Below are 8 films with (100) faces. Their work function and mean nearest-neighbour distance were calculated with PBEsol. The program was Quantum ESPRESSO 7.5.

```json
[
  {"crystal": "Sc2AlIn2N5(100)", "crystal structure": "C2/m", "film": "4.6 Å", "work function (eV)": 4.99, "mean nearest-neighbour distance (Å)": 2.073},
  {"crystal": "NiSi(100)", "crystal structure": "Pnma", "film": "7.7 Å", "work function (eV)": 4.90, "mean nearest-neighbour distance (Å)": 2.261},
  {"crystal": "TaNbN2(100)", "crystal structure": "Imm2", "film": "10.1 Å", "work function (eV)": 4.82, "mean nearest-neighbour distance (Å)": 2.121},
  {"crystal": "TiTaRu2(100)", "crystal structure": "Pmma", "film": "6.6 Å", "work function (eV)": 4.69, "mean nearest-neighbour distance (Å)": 2.609},
  {"crystal": "Mn2AlB2(100)", "crystal structure": "Cmmm", "film": "7.2 Å", "work function (eV)": 4.61, "mean nearest-neighbour distance (Å)": 1.997},
  {"crystal": "TiNiGe2(100)", "crystal structure": "Pmn2_1", "film": "3.9 Å", "work function (eV)": 4.53, "mean nearest-neighbour distance (Å)": 2.434},
  {"crystal": "TaMo2(100)", "crystal structure": "Fmmm", "film": "7.9 Å", "work function (eV)": 4.04, "mean nearest-neighbour distance (Å)": 2.629},
  {"crystal": "In(100)", "crystal structure": "I4/mmm", "film": "8.4 Å", "work function (eV)": 3.94, "mean nearest-neighbour distance (Å)": 3.218}
]
```

In(100) has the largest mean nearest-neighbour distance, with 3.218 Å. Mn2AlB2(100) has the smallest, with 1.997 Å. The mean nearest-neighbour distance and the work function tend to move in opposite directions. There may be exceptions. Compare NiSi(100) with Mn2AlB2(100). NiSi(100) has a mean nearest-neighbour distance of 2.261 Å, Mn2AlB2(100) one of 1.997 Å. Still, NiSi(100) has a larger work function, with 4.90 eV against 4.61 eV.